I used the unnamed code with PBE+D3(BJ) to calculate the layer spacing, mean nearest-neighbour distance and interlayer binding energy for 6 sheets that contain selenium. The table gives the values I obtained.

```
crystal                          form  layer spacing (Å)  mean nearest-neighbour distance (Å)  binding energy of the two layers (J/m²)
BiSbSe3          parallel, Se over Se            10.4592                                2.859                                   0.2273
GaInSe2       turned 180°, Se over Ga             8.2107                                2.571                                   0.2930
GaSe             parallel, Se over Se             8.5938                                2.460                                   0.1978
InSe          turned 180°, Se over Se             9.0908                                2.660                                   0.1877
WSeS     turned 180°, S over a hollow             6.3157                                2.454                                   0.5031
ZnSnSe2    parallel, Se over a hollow             7.8738                                2.563                                   0.3169
```

Of all the crystals in the table, BiSbSe3 has the largest mean nearest-neighbour distance (2.859 Å) and WSeS the smallest (2.454 Å). When I compared the mean nearest-neighbour distance with the layer spacing, a larger mean nearest-neighbour distance was most of the time linked to a larger layer spacing. I noticed at least one case that does not fit. With 2.571 Å, the mean nearest-neighbour distance of GaInSe2 is larger than the 2.460 Å of GaSe, but the layer spacing of GaInSe2 is smaller, at 8.2107 Å against 8.5938 Å.